Table of outward shift of the neighbours and defect formation energy for silicon vacancies

r2SCAN calculations in VASP gave the outward shift of the neighbours and defect formation energy listed here for 9 silicon vacancies.

```
crystal  crystal structure                                                     defect  mean outward shift of neighbours (Å)  defect formation energy (eV)
WMoSi4                Cmmm  Si vacancy (next to 2 Mo, 5 Si and 3 W), cell of 35 atoms                                   0.0                          2.88
Si5SnC6               P3m1                 Si vacancy (site 2 of 5), cell of 47 atoms                                   0.2                          6.99
Si3C                 P-4m2                Si vacancy (next to 4 Si), cell of 31 atoms                                  -0.2                         -0.34
SrSiO3    cubic perovskite                               Si vacancy, cell of 39 atoms                                   0.2                         11.53
Pt4SiGe               C2/m                               Si vacancy, cell of 23 atoms                                   0.0                          3.10
HfSiC2                P3m1                 Si vacancy (site 1 of 3), cell of 35 atoms                                   0.4                          6.69
Si9Ge                   Cm                 Si vacancy (site 9 of 9), cell of 29 atoms                                  -0.1                          3.94
Si11C                   Cm                Si vacancy (site 2 of 11), cell of 35 atoms                                  -0.3                          3.09
SiO2                rutile                               Si vacancy, cell of 23 atoms                                   0.1                         14.99
```

The Si vacancy in HfSiC2 has the largest outward shift of the neighbours in the table, 0.4 Å, and the Si vacancy in Si11C the smallest outward shift of the neighbours, -0.3 Å. On the whole, the defect formation energy is higher where the outward shift of the neighbours is larger. The Si vacancy in HfSiC2 and the Si vacancy in SiO2 are an exception. With 0.4 Å against 0.1 Å, the Si vacancy in HfSiC2 has the larger outward shift of the neighbours, yet its defect formation energy of 6.69 eV is lower than the 14.99 eV of the Si vacancy in SiO2.

The energies given are for neutral defects whose atoms are exchanged with the pure elements.